# Data on films that contain palladium: mean nearest-neighbour distance and surface energy

This table collects calculated mean nearest-neighbour distance and surface energy for 13 films that contain palladium, obtained with SevenNet-0 as implemented in SevenNet.

```
crystal	crystal structure	film	mean nearest-neighbour distance (Å)	surface energy (J/m²)
PdSb(11-20)	NiAs type	8.2 Å	2.6893	0.575
PdTe2(10-10)	CdI2 type	7.1 Å	2.6714	0.129
PdPt2(110)	I4/mmm	5.9 Å	2.7557	1.796
PdRh(110)	P4/mmm	7.7 Å	2.5947	1.370
PdSb2(001)	Pa-3	13.1 Å	2.6713	0.321
PdSe2(100)	Pa-3	12.6 Å	2.5020	-0.015
MnCoNiPd(110)	Pmm2	4.3 Å	2.4073	1.181
AlPd2(010)	Pnma	6.2 Å	2.5372	1.430
Pd2SiGe(010)	Pmc2_1	18.5 Å	2.4634	1.179
Pd2Si(10-10)	P-62m	16.8 Å	2.4436	1.049
Co2Pd4Si3(010)	Amm2	20.6 Å	2.3538	1.652
PdIrSi2(100)	Pmn2_1	3.5 Å	2.3868	1.164
NbPd3(100)	I4/mmm	7.9 Å	2.7022	1.384
```

No clear connection between mean nearest-neighbour distance and surface energy appears in these data. PdSb(11-20) and NbPd3(100) have nearly the same mean nearest-neighbour distance (2.6893 Å and 2.7022 Å) but clearly different values of surface energy (0.575 J/m² and 1.384 J/m²).